The table below lists band gaps for 6 crystals of space group P4/nmm, calculated with r2SCAN+rVV10 in VASP. Geometries come from an earlier relaxation with rev-vdW-DF2. Note on the mass column: it is determined by the formula and involves no calculation.

```
crystal,band gap (eV),mean atomic mass (u)
GeSnO2,0.5,55.83
CdO,0.0,64.20
CdSn2O3,0.0,66.30
BaGeF4,4.3,47.66
FeTe,0.0,91.72
GeO,1.2,44.31
```

Mean atomic mass and band gap run against each other here: a higher mean atomic mass mostly comes with a smaller band gap. BaGeF4 goes against this: its mean atomic mass is higher than that of GeO (47.66 u against 44.31 u), yet its band gap is larger (4.3 eV against 1.2 eV). Splitting the table, the 3 crystals that contain germanium average 2.0 eV in band gap, against 0.0 eV for all others.